Substitution energy, change in volume per atom and density of states near the Fermi level for point defects in crystals that contain gallium

The data cover 17 point defects in crystals that contain gallium. Their substitution energy, change in volume per atom and density of states near the Fermi level were computed in the unnamed code at the HSE06 level.

```
crystal      crystal structure                      defect  substitution energy (eV)  change in volume (%)  DOS within 0.4 eV of the Fermi level (states/eV per atom)
La2GaIn                 P4/mmm  Sn-doped, cell of 32 atoms                    −0.259                  0.82                                                       0.42
Ba2MgGa7                 P-4m2  Ag-doped, cell of 40 atoms                     0.241                 −0.46                                                       0.26
Sc4GaPt3                  R-3m  Si-doped, cell of 32 atoms                     0.211                 −0.34                                                       0.43
GaPt5P                  P4/mmm  Cd-doped, cell of 28 atoms                     0.748                  1.03                                                       0.16
GaTe                 rock salt   P-doped, cell of 32 atoms                     0.657                 −2.09                                                       0.34
Ti2GaC                P6_3/mmc   N-doped, cell of 32 atoms                    −1.872                 −0.73                                                       0.26
Ba5Ga5Sn                 P-6m2   Y-doped, cell of 33 atoms                     0.186                 −2.27                                                       0.30
SrGa2Au2                  Cmme  Hg-doped, cell of 30 atoms                     0.481                  1.71                                                       0.37
MgGa3Ni4                  R-3m  Al-doped, cell of 32 atoms                    −0.507                 −0.17                                                       0.30
Ti2GaN                P6_3/mmc  Ge-doped, cell of 32 atoms                     0.034                 −0.30                                                       0.32
ZrAl2Ga                 I4/mmm  Sn-doped, cell of 36 atoms                     0.473                  1.04                                                       0.24
Nb2GaC                P6_3/mmc  Al-doped, cell of 32 atoms                     0.066                  0.01                                                       0.31
Ti10Ga6C                 P-31m  Zn-doped, cell of 51 atoms                     1.178                  0.04                                                       0.60
Al2GaCo3                P4/mmm  Cu-doped, cell of 24 atoms                     0.900                 −0.39                                                       0.15
Sr2AlGa3Au4               C222  Ag-doped, cell of 30 atoms                     0.963                  0.20                                                       0.35
GaMo2C                P6_3/mmc   V-doped, cell of 32 atoms                    −1.104                 −0.72                                                       0.44
Mg2Ga3Ru                  R-3m  Zn-doped, cell of 24 atoms                     0.014                 −0.28                                                       0.32
```

No clear link between the density of states near the Fermi level and the change in volume per atom appears in these data. Split the table by whether the crystals contain aluminium. The 3 that do have a mean density of states near the Fermi level of 0.25 states/eV per atom. The others average 0.34 states/eV per atom. The density of states near the Fermi level ranges from 0.15 states/eV per atom for Cu-doped Al2GaCo3 to 0.60 states/eV per atom for Zn-doped Ti10Ga6C. Each defect is neutral. Its energy is computed for atoms exchanged with the pure elements.